# Crystals of space group P2_1/c that contain oxygen: band gap on the k-point mesh, formation energy and maximum atomic spin moment

For 14 crystals of space group P2_1/c that contain oxygen we calculated the band gap on the k-point mesh, formation energy and maximum atomic spin moment with PBE+U in VASP, and the table collects those values. A gap below 0.1 eV counts as zero.

```
crystal	gap on the k-point mesh (eV)	formation energy (eV/atom)	max. spin moment of an atom (μB)
La2FeNiO6	0.00	-2.68	4.1
V2Cu6O7	0.00	-1.25	1.1
Rb2K2Mn2O5	0.13	-1.72	4.0
Rb2Co2Ag4O5	0.85	-0.81	2.5
HfCrO4	1.07	-2.98	2.1
Li6Cr2O7	1.15	-2.20	2.1
Y2MnCrO6	1.18	-3.13	3.9
Gd2MnCoO6	1.31	-2.82	6.8
Gd2Te2O	1.48	-2.37	6.9
Lu2MnPtO6	1.64	-2.75	4.5
La2VNiO6	1.65	-3.02	1.8
Cd2CoWO6	1.85	-1.71	2.7
Mn2FeAs2O8	1.89	-1.86	4.6
Cs2Mn2O3	2.11	-1.62	4.5
```

Among these crystals, Rb2Co2Ag4O5 has the highest formation energy, -0.81 eV/atom, while Y2MnCrO6 has the lowest, -3.13 eV/atom. If you try to match formation energy against band gap on the k-point mesh, nothing systematic comes out here. The 3 crystals that contain chromium have a mean formation energy of -2.77 eV/atom, and the rest have one of -2.06 eV/atom.